Computed formation energy, density and mean nearest-neighbour distance of selected crystals that contain niobium

For 16 crystals that contain niobium, the table reports the formation energy, density and mean nearest-neighbour distance, computed at the PET-OMat-S level in UPET 0.3.1.

| crystal | formation energy (eV/atom) | density (g/cm³) | mean nearest-neighbour distance (Å) |
|---|---|---|---|
| NbSiC2 (P-4m2) | 0.20 | 4.82 | 1.968 |
| Hf3Nb3Al6C10 (P-3m1) | -0.47 | 7.07 | 2.112 |
| TaNbVC3 (Imm2) | -0.51 | 9.37 | 2.171 |
| Nb5C2N3 (C2/m) | -0.80 | 7.81 | 2.191 |
| HfTa2Nb2N5 (Amm2) | -1.15 | 11.90 | 2.194 |
| Nb6CN5 (P2/m) | -0.87 | 7.92 | 2.195 |
| TaNb3N4 (C2/c) | -1.08 | 9.83 | 2.214 |
| Ta2Nb3C5 (C2/m) | -0.58 | 10.25 | 2.229 |
| Zr3NbN4 (P4/mmm) | -1.60 | 7.39 | 2.244 |
| TiNbS4 (I4_1/a) | -0.83 | 3.90 | 2.364 |
| NbVNi4 (Pmmn) | -0.21 | 8.52 | 2.532 |
| NbCrGe (P-62m) | -0.28 | 8.07 | 2.536 |
| HfNbSi4 (Amm2) | -0.48 | 6.75 | 2.551 |
| NbV2WSi8 (Pmmm) | -0.39 | 6.15 | 2.576 |
| Li2TaNbSe6 (P4/m) | -0.63 | 5.38 | 2.628 |
| NbW2SiGe5 (Cm) | -0.09 | 10.13 | 2.696 |

The mean nearest-neighbour distance does not follow the formation energy in any evident way within this set.